# Surface energy, mean nearest-neighbour distance and work function of films with (100) faces

This table gives surface energy, mean nearest-neighbour distance and work function for 12 films with (100) faces. Calculations done in VASP at the r2SCAN level.

| crystal | crystal structure | film | surface energy (J/m²) | mean nearest-neighbour distance (Å) | work function (eV) |
|---|---|---|---|---|---|
| Si7C(100) | C2/m | 7.5 Å | -0.057 | 2.06 | 5.0 |
| PdPtAs4(100) | P-1 | 4.2 Å | 0.869 | 2.51 | 4.8 |
| Cu3Ge(100) | Pmmn | 10.4 Å | 1.077 | 2.57 | 4.8 |
| AgAu3Pd2(100) | C2/m | 6.9 Å | 1.084 | 2.82 | 5.2 |
| YCuAs2(100) | P4/nmm | 7.7 Å | 1.133 | 2.53 | 4.0 |
| YC2(100) | I4/mmm | 5.4 Å | 1.371 | 1.68 | 3.0 |
| ZrNiP2(100) | P4/nmm | 3.6 Å | 1.486 | 2.29 | 4.5 |
| TiTaSi4(100) | C2/m | 6.8 Å | 1.590 | 2.56 | 4.4 |
| RuO2(100) | rutile | 6.7 Å | 1.779 | 1.91 | 5.8 |
| OsSb2(100) | Pnnm | 6.0 Å | 1.978 | 2.55 | 4.7 |
| Sc2AlIn2N5(100) | C2/m | 4.6 Å | 2.607 | 2.08 | 5.0 |
| NiRuSi2(100) | P2_1 | 9.1 Å | 2.611 | 2.33 | 4.5 |

For surface energy, NiRuSi2(100) is at the top with 2.611 J/m² and Si7C(100) at the bottom with -0.057 J/m². No clear link between mean nearest-neighbour distance and surface energy in this table. Mean nearest-neighbour distance is almost equal for ZrNiP2(100) and NiRuSi2(100), at 2.29 Å and 2.33 Å. But surface energy is 1.486 J/m² for ZrNiP2(100) and 2.611 J/m² for NiRuSi2(100).